### Density and formation energy of crystals of space group P6_3/mmc

The table below covers 8 crystals of space group P6_3/mmc. The density and formation energy in it were calculated with PBEsol+D3, using GPAW.

| crystal | density (g/cm³) | formation energy (eV/atom) |
|---|---|---|
| SrAl2Bi2 | 6.0 | −0.28 |
| GaTe | 5.7 | −0.32 |
| CaCuAs | 5.3 | −0.83 |
| CaCuP | 4.3 | −0.91 |
| SrAl2As2 | 4.0 | −0.67 |
| KCuP | 3.4 | −0.22 |
| KZnP | 3.2 | −0.46 |
| SrAl2P2 | 3.1 | −0.75 |

Knowing the density of a crystal in this table doesn't really tell you much about its formation energy. For density, the two ends are SrAl2Bi2 at 6.0 g/cm³ and SrAl2P2 at 3.1 g/cm³. For the density, the 4 crystals that contain phosphorus give a mean of 3.5 g/cm³, and all the others a mean of 5.2 g/cm³.